Distance to the site's neighbours and maximum gap near the Fermi level across point defects in crystals that contain lithium

We calculated the distance to the site's neighbours and maximum gap near the Fermi level of 14 point defects in crystals that contain lithium. The method was r2SCAN, and the runs were done in GPAW 26.7.0.

```
crystal     crystal structure                                        defect  mean distance to neighbours (Å)  max. gap near the Fermi level (eV)
Li2Mg2BiAs              P-4m2                                        25% Sn                           2.8352                                 0.6
LiH                 rock salt                                      6.25% Ni                           1.7985                                 0.6
Li2Cu2TeSe               P4mm                    Bi-doped, cell of 24 atoms                           2.7952                                 0.6
Li3Sb                P6_3/mmc                                      16.7% Hg                           2.9523                                 0.7
LiInS2                  I-42d                                        25% Sb                           2.8067                                 0.8
Li4Zn4As3P              P-43m                    Cu-doped, cell of 24 atoms                           2.5018                                 1.2
LiHS                   Pmc2_1                    Sb-doped, cell of 24 atoms                           1.6998                                 1.9
KNaLi2Se2                P4mm  25% P, +1% biaxial strain in the (001) plane                           2.6605                                 2.0
Li8TeS3                 Pm-3m                    Br-doped, cell of 48 atoms                           2.7459                                 2.9
Li3NbS4                 P-43m                    Se-doped, cell of 32 atoms                           2.5950                                 3.0
Li2Se            antifluorite                     I-doped, cell of 48 atoms                           2.9131                                 3.3
Li2S             antifluorite                                      12.5% Cl                           2.6381                                 3.6
LiBr                 wurtzite                    Ag-doped, cell of 36 atoms                           2.7030                                 4.6
LiI                 rock salt                    Br-doped, cell of 32 atoms                           2.8743                                 4.9
```

Now compare the maximum gap near the Fermi level with the distance to the site's neighbours. In this table there is no clear relation between them.